Mean nearest-neighbour distance, density and formation energy in a set of crystals that contain chromium

Using UPET 0.3.1 at the PET-OMat-S level, I obtained the mean nearest-neighbour distance, density and formation energy for 13 crystals that contain chromium, as tabulated below. Note on the mass column: these values follow from the formulas and were not computed.

```json
[
  {"crystal": "HfCr2WN4", "structure": "P3m1", "mean nearest-neighbour distance (Å)": 2.101, "density (g/cm³)": 11.2, "formation energy (eV/atom)": -0.662, "mean atomic mass (u)": 65.3},
  {"crystal": "Hf2CrMoN4", "structure": "P4mm", "mean nearest-neighbour distance (Å)": 2.136, "density (g/cm³)": 10.8, "formation energy (eV/atom)": -1.084, "mean atomic mass (u)": 70.1},
  {"crystal": "CrCo2ReP2", "structure": "Pmn2_1", "mean nearest-neighbour distance (Å)": 2.231, "density (g/cm³)": 10.0, "formation energy (eV/atom)": -0.473, "mean atomic mass (u)": 69.7},
  {"crystal": "CrWB4", "structure": "P-6m2", "mean nearest-neighbour distance (Å)": 1.897, "density (g/cm³)": 9.0, "formation energy (eV/atom)": -0.357, "mean atomic mass (u)": 46.5},
  {"crystal": "TaNbCr4C6", "structure": "Pmmm", "mean nearest-neighbour distance (Å)": 2.063, "density (g/cm³)": 7.9, "formation energy (eV/atom)": -0.026, "mean atomic mass (u)": 46.2},
  {"crystal": "Cr4MoN5", "structure": "P-6m2", "mean nearest-neighbour distance (Å)": 2.046, "density (g/cm³)": 7.3, "formation energy (eV/atom)": -0.529, "mean atomic mass (u)": 37.4},
  {"crystal": "Cr4C3N", "structure": "Pm-3m", "mean nearest-neighbour distance (Å)": 2.044, "density (g/cm³)": 6.3, "formation energy (eV/atom)": -0.007, "mean atomic mass (u)": 32.3},
  {"crystal": "CrFeCN", "structure": "P-6m2", "mean nearest-neighbour distance (Å)": 1.916, "density (g/cm³)": 5.8, "formation energy (eV/atom)": 0.036, "mean atomic mass (u)": 33.5},
  {"crystal": "ZnCr4NiSe8", "structure": "F-43m", "mean nearest-neighbour distance (Å)": 2.445, "density (g/cm³)": 5.6, "formation energy (eV/atom)": -0.517, "mean atomic mass (u)": 68.8},
  {"crystal": "ZnCr2Se4", "structure": "spinel", "mean nearest-neighbour distance (Å)": 2.502, "density (g/cm³)": 5.4, "formation energy (eV/atom)": -0.599, "mean atomic mass (u)": 69.3},
  {"crystal": "VCrP2", "structure": "P-3m1", "mean nearest-neighbour distance (Å)": 2.347, "density (g/cm³)": 5.4, "formation energy (eV/atom)": -0.677, "mean atomic mass (u)": 41.2},
  {"crystal": "CrB4", "structure": "Immm", "mean nearest-neighbour distance (Å)": 1.803, "density (g/cm³)": 4.3, "formation energy (eV/atom)": -0.277, "mean atomic mass (u)": 19.0},
  {"crystal": "K3NaCrCl6", "structure": "R-3m", "mean nearest-neighbour distance (Å)": 2.728, "density (g/cm³)": 2.0, "formation energy (eV/atom)": -1.766, "mean atomic mass (u)": 36.8}
]
```

I observe a tendency for the formation energy to decrease as the mean nearest-neighbour distance increases, with some exceptions. An exception: ZnCr4NiSe8 has a larger mean nearest-neighbour distance than HfCr2WN4 (2.445 Å against 2.101 Å), yet its formation energy of −0.517 eV/atom is higher than the −0.662 eV/atom of HfCr2WN4. I find the highest formation energy for CrFeCN and the lowest for K3NaCrCl6, at 0.036 eV/atom and −1.766 eV/atom respectively. Among the crystals, 3 contain carbon. Their mean formation energy is 0.001 eV/atom, compared with −0.694 eV/atom for the others.